We calculated the Debye temperature, linear thermal expansion coefficient at 300 K, longitudinal speed of sound and Grüneisen parameter for 17 crystals that contain carbon and collected the results in the table below. The method was PBEsol, and the program was Quantum ESPRESSO.

```
crystal	elastic Debye temperature (K)	linear thermal expansion at 300 K (×10⁻⁶/K)	longitudinal speed of sound (km/s)	Grüneisen parameter at 300 K
TaC (zinc blende)	368.72	1.70	5.45	0.54
TaC (WC type)	476.62	6.36	5.98	1.99
Hf2CN (P4/mmm)	566.57	5.62	6.39	1.71
Hf4C3N (Pm-3m)	566.95	5.59	6.40	1.69
MgCdC2O6 (R-3)	521.96	10.26	6.44	1.24
ZnCO3 (R-3c)	554.34	11.03	6.77	1.48
Sc3InC (Pm-3m)	535.65	8.11	6.84	1.28
ZrHf2C2N (I4mm)	605.26	5.50	6.88	1.64
ZrHfC2 (P4/mmm)	610.49	5.41	7.06	1.59
HfNbC2 (P4/mmm)	642.47	5.58	7.29	1.79
ZrTaC2 (R-3m)	642.70	5.19	7.34	1.71
LaB2C2 (P4/mbm)	695.96	4.84	7.88	1.08
Zr3NbC4 (Pm-3m)	736.34	6.09	8.48	1.83
TiNbC2 (P4/mmm)	854.94	5.47	9.41	1.72
TiVC2 (P4/mmm)	983.45	6.42	10.32	1.84
SiC (wurtzite)	1138.96	2.25	12.05	0.69
SiC (zinc blende)	1146.71	2.31	12.10	0.70
```

- As a rule, a higher Debye temperature went along with a higher longitudinal speed of sound in this table. The rule was a tendency, and it had exceptions.
- The trend breaks for Hf4C3N and Sc3InC. Although the Debye temperature of Hf4C3N is higher (566.95 K, compared with 535.65 K for Sc3InC), the longitudinal speed of sound of Hf4C3N is lower (6.40 km/s, compared with 6.84 km/s).
- The tendency did not hold for Hf2CN and MgCdC2O6 either. Although Hf2CN had a higher Debye temperature (566.57 K, compared with 521.96 K for MgCdC2O6), its longitudinal speed of sound (6.39 km/s) was lower than that of MgCdC2O6 (6.44 km/s).